**Lattice parameter b, mean nearest-neighbour distance and shear modulus of crystals of space group P-1**

This table reports calculated lattice parameter b, mean nearest-neighbour distance and shear modulus for 8 crystals of space group P-1. The calculations used SevenNet-0+D3(BJ) in SevenNet.

```
crystal      b (Å)  mean nearest-neighbour distance (Å)  shear modulus (GPa)
CuSiH12N2O6  5.148                               1.0883                   26
CuPbH12N2O6  5.669                               1.1111                   13
PH2C8SF3     5.938                               1.3477                    7
SbI3F8       6.264                               2.0088                    3
LiAgAu2Cl8   6.465                               2.3727                    4
LiAgAu2Br8   6.698                               2.5249                    5
Sn3Se4S2     6.551                               2.6495                   14
LiAgAu2I8    7.184                               2.7325                    5
```

For the majority of entries, a larger mean nearest-neighbour distance is accompanied by a larger lattice parameter b. Sn3Se4S2 and LiAgAu2Br8 depart from this tendency. Sn3Se4S2 has the larger mean nearest-neighbour distance (2.6495 Å against 2.5249 Å), yet its lattice parameter b (6.551 Å) is smaller than that of LiAgAu2Br8 (6.698 Å).

For LiAgAu2Cl8 2.3727 Å, LiAgAu2Br8 2.5249 Å, LiAgAu2I8 2.7325 Å, which differ only in one element taken down a group, the mean nearest-neighbour distance grows steadily. LiAgAu2I8 has the largest mean nearest-neighbour distance in the table (2.7325 Å), and CuSiH12N2O6 the smallest mean nearest-neighbour distance (1.0883 Å).